Point defects in crystals that contain nitrogen compared by maximum gap near the Fermi level and distance to the site's neighbours

Below you will find 10 point defects in crystals that contain nitrogen, each with its maximum gap near the Fermi level and distance to the site's neighbours. These numbers were calculated, not measured: the method is PBEsol, and the program is the unnamed code.

| crystal | crystal structure | defect | max. gap near the Fermi level (eV) | mean distance to neighbours (Å) |
|---|---|---|---|---|
| ZnSiN2 | I-42d | Mg-doped, cell of 40 atoms | 3.2 | 2.05 |
| ScAlN2 | P3m1 | O-doped, cell of 36 atoms | 3.1 | 2.00 |
| MgZnSi2N4 | Pc | O-doped, cell of 32 atoms | 3.0 | 1.74 |
| Si3N4 | I-43d | Ce-doped, cell of 56 atoms | 1.5 | 2.15 |
| PtN2 | Pa-3 | In-doped, cell of 48 atoms | 1.2 | 2.18 |
| Hf3N4 | I-43d | Y-doped, cell of 28 atoms | 1.1 | 2.39 |
| Sc5GaN6 | C2/m | Sn-doped, cell of 24 atoms | 0.6 | 2.22 |
| TaNbN2 | Cm | W-doped, cell of 32 atoms | 0.5 | 2.19 |
| Mg2InSbN4 | Pmn2_1 | Ag-doped, cell of 64 atoms | 0.4 | 2.23 |
| Al2Ga4P5N | C2 | 25% Ge | 0.3 | 2.31 |

The maximum gap near the Fermi level and the distance to the site's neighbours tend to move in opposite directions: where the maximum gap near the Fermi level is larger, the distance to the site's neighbours is mostly smaller. Mg-doped ZnSiN2 and O-doped MgZnSi2N4 go against this. With 3.2 eV, Mg-doped ZnSiN2 has the larger maximum gap near the Fermi level (for O-doped MgZnSi2N4 it is 3.0 eV), but the distance to the site's neighbours of Mg-doped ZnSiN2, 2.05 Å, is larger than that of O-doped MgZnSi2N4, 1.74 Å.